## A table of volume per atom, minimum optical phonon frequency and density for crystals that contain lead

I calculated the volume per atom, minimum optical phonon frequency and density of 13 crystals that contain lead with vdW-DF-cx. The program used was SIESTA. The results are collected in the table.

\begin{tabular}{lrrr}
\hline
crystal & volume per atom (Å³) & min. optical phonon at Γ (cm⁻¹) & density (g/cm³) \\
\hline
MgPbO2 (P4mm) & 16.47 & 183 & 6.64 \\
Mg2Pb (antifluorite) & 27.28 & 183 & 5.19 \\
YPb3 (Cu3Au type) & 28.31 & 66 & 10.42 \\
HgPbTe2 (R-3m) & 30.78 & 49 & 8.94 \\
NaPb3 (Cu3Au type) & 29.34 & 48 & 9.12 \\
SiPbAs2 (I-42d) & 25.04 & 44 & 6.38 \\
Pb2PH (P3m1) & 23.58 & 41 & 7.86 \\
Li2SnPb (P4/mmm) & 21.42 & 23 & 6.58 \\
TiPbSb2 (R3m) & 35.78 & 19 & 5.78 \\
GeSnPb2 (P-4m2) & 35.94 & 18 & 7.00 \\
CdSnPbH2 (P3m1) & 18.86 & -48 & 7.76 \\
Pb4Bi2O (I4/mmm) & 29.39 & -88 & 10.19 \\
TiPbSeO2 (P4/mmm) & 16.38 & -380 & 7.42 \\
\hline
\end{tabular}

Knowing the volume per atom of a crystal in this table does not help much to guess its density. We use a simple relation for density. It equals the mean atomic mass over the volume per atom. For units of u and Å³, the factor 1.6605 gives g/cm³. Of the crystals in the table, 3 contain oxygen. Their mean volume per atom is 20.75 Å³. The mean volume per atom of all others is 27.63 Å³.

We wrote imaginary phonon frequencies as negative numbers in the table. Any negative value therefore shows an instability. The structure is then not stable in this form.